## Values of outward shift of the neighbours and maximum gap near the Fermi level in aluminium vacancies

For 9 aluminium vacancies, the table reports the outward shift of the neighbours and maximum gap near the Fermi level as calculated with PBEsol in the unnamed code.

| crystal | crystal structure | defect | mean outward shift of neighbours (Å) | max. gap near the Fermi level (eV) |
|---|---|---|---|---|
| Na7Al3O8 | P-1 | Al vacancy (site 1 of 3), cell of 35 atoms | 0.33 | 2.3 |
| Sc2AlGaO6 | R3 | Al vacancy, cell of 39 atoms | 0.23 | 4.1 |
| AlGa2N3 | Imm2 | Al vacancy, cell of 29 atoms | 0.21 | 1.6 |
| Al4SnO8 | C2/m | Al vacancy (4-fold site), cell of 25 atoms | 0.19 | 3.3 |
| Al6Sb3AsP2 | Pmm2 | Al vacancy (site 1 of 6), cell of 23 atoms | -0.05 | 0.7 |
| Al2AsP | Cm | Al vacancy (site 1 of 6), cell of 47 atoms | -0.16 | 1.1 |
| AlAs | wurtzite | Al vacancy, cell of 71 atoms | -0.22 | 1.5 |
| Al2Ga3As5 | R3m | Al vacancy (site 1 of 2), cell of 39 atoms | -0.22 | 0.6 |
| Al4GaInAs2P4 | C2 | Al vacancy (site 4 of 4), cell of 47 atoms | -0.28 | 1.1 |

- The outward shift of the neighbours ranges from -0.28 Å for the Al vacancy in Al4GaInAs2P4 to 0.33 Å for the Al vacancy in Na7Al3O8.
- In most pairs of crystals, the one with the larger outward shift of the neighbours also has the larger maximum gap near the Fermi level.
- Against the trend, the maximum gap near the Fermi level of the Al vacancy in Al6Sb3AsP2 is smaller than that of the Al vacancy in AlAs, 0.7 eV against 1.5 eV, although its outward shift of the neighbours is larger, -0.05 Å against -0.22 Å.
- A mean outward shift of the neighbours of -0.19 Å holds for the 5 crystals that contain arsenic, against 0.24 Å for the rest.